Here are 14 crystals that contain cadmium together with their volume per atom, elastic constant C33 and elastic constant C13. These values are calculated, not measured: the method is SevenNet-0, and the program is SevenNet 0.13.0.

```
crystal        structure  volume per atom (Å³)  C33 (GPa)  C13 (GPa)
Cd5Te4Se             R3m                35.117         54       26.1
Cd3PbS4              R3m                28.162         77       32.2
CdHgS2              P3m1                26.745         78       36.0
MgCdSeS             P3m1                26.451         80       32.4
AlGa3Cd4As4S4        R3m                24.722        103       37.8
Al3GaCd4As4S4        R3m                24.471        110       39.4
MnCd2NiS4           P3m1                22.142         97       36.3
CdFe              P6/mmm                18.748        127        7.1
CdPd              P4/mmm                17.603        125      112.7
MgZnCd2O4           P3m1                14.595        160       81.7
MgZnCd2O4          P-4m2                14.563        130       98.7
MgZn4CdO6           P3m1                13.090        209       82.1
Mn6GaCdC2         P4/mmm                11.845        212       94.5
Mg5Cd2O7          I4/mmm                11.074        210      113.5
```

- Of all the crystals listed, Cd5Te4Se has the largest volume per atom, 35.117 Å³, while Mg5Cd2O7 has the smallest, 11.074 Å³.
- Comparing the columns, crystals with a higher elastic constant C33 mostly have a smaller volume per atom.
- A departure from this is found for AlGa3Cd4As4S4 and MnCd2NiS4. Although the elastic constant C33 of AlGa3Cd4As4S4 is higher (103 GPa versus 97 GPa), its volume per atom is larger (24.722 Å³ versus 22.142 Å³).
- Among the crystals, 4 contain oxygen. Their volume per atom averages 13.331 Å³, and that of the other crystals averages 23.601 Å³.